# Calculated formation energy and heat capacity at 300 K for a set of crystals that contain oxygen

For 6 crystals that contain oxygen, formation energy and heat capacity at 300 K were calculated with LDA in VASP 6.6.1 and are tabulated below.

```
crystal            formation energy (eV/atom)  isobaric heat capacity at 300 K (J/(K·mol of atoms))
VAlO4 (Cmcm)                          −2.9767                                                 16.92
CuScO2 (R-3m)                         −2.6777                                                 19.36
ZnO (zinc blende)                     −1.7169                                                 19.75
SiO2 (rutile)                         −3.1634                                                 13.84
CaO (rock salt)                       −3.3906                                                 21.10
VGaO4 (Cmcm)                          −2.4622                                                 17.93
```

The heat capacity at 300 K ranges from 13.84 J/(K·mol of atoms) for SiO2 to 21.10 J/(K·mol of atoms) for CaO. Sorting by formation energy reveals no consistent pattern in the heat capacity at 300 K.